Density and lattice parameter a of crystals with the fluorite structure

Listed are 8 crystals with the fluorite structure with their density and lattice parameter a, as calculated with RPBE in VASP. The mean atomic mass is not a calculated result but follows from the formula. RPBE usually gives volumes slightly larger than measured, and so densities slightly too low.

```
crystal	mean atomic mass (u)	density (g/cm³)	a (Å)
PbF2	81.73	7.21	6.09
BaF2	58.44	4.46	6.39
SrCl2	52.84	2.84	7.18
SnO2	50.24	7.18	5.19
RhO2	44.97	7.39	4.95
ZrO2	41.07	5.99	5.15
NiSi2	38.29	4.63	5.48
CaF2	26.02	2.93	5.61
```

The density and the lattice parameter a largely run against each other: a higher density usually comes with a smaller lattice parameter a. An exception: the density of PbF2 is higher than that of ZrO2 (7.21 g/cm³ against 5.99 g/cm³), whereas its lattice parameter a is larger (6.09 Å against 5.15 Å).

The lattice parameter a ranges from 4.95 Å for RhO2 to 7.18 Å for SrCl2. The 3 crystals that contain oxygen have a mean lattice parameter a of 5.10 Å, the others one of 6.15 Å.